**Table: change in volume per atom, density of states near the Fermi level and distance to the site's neighbours for point defects in crystals that contain carbon**

The table below gives the change in volume per atom, density of states near the Fermi level and distance to the site's neighbours of 7 point defects in crystals that contain carbon, all calculated with LDA in SIESTA.

```
crystal  crystal structure                                              defect  change in volume (%)  DOS within 0.4 eV of the Fermi level (states/eV per atom)  mean distance to neighbours (Å)
GaMo2C            P6_3/mmc  12.5% Sn, +1.2% biaxial strain in the (0001) plane                  1.16                                                      0.577                           2.9364
NbC              rock salt                                              25% Sn                  5.55                                                      0.423                           2.2583
Hf2TlC            P6_3/mmc                                               25% S                  3.14                                                      0.345                           2.4374
Ta4NbC5               R-3m                                               25% W                 −1.18                                                      0.343                           2.1778
Si3C                  R-3m                                             4.17% P                  0.29                                                      0.251                           1.9957
NbSi3C4               P3m1                                               25% N                  2.03                                                      0.223                           2.1179
GeSn3C2               P3m1                                               25% B                  1.47                                                      0.161                           2.2512
```

Crystals with a higher density of states near the Fermi level mostly have a larger distance to the site's neighbours as well, though not without exceptions. Compare Si3C with 4.17% P with GeSn3C2 with 25% B: density of states near the Fermi level 0.251 states/eV per atom against 0.161 states/eV per atom, distance to the site's neighbours 1.9957 Å against 2.2512 Å. The density of states near the Fermi level of Si3C with 4.17% P is higher, and still its distance to the site's neighbours is smaller. The distance to the site's neighbours ranges from 1.9957 Å for Si3C with 4.17% P to 2.9364 Å for GaMo2C with 12.5% Sn.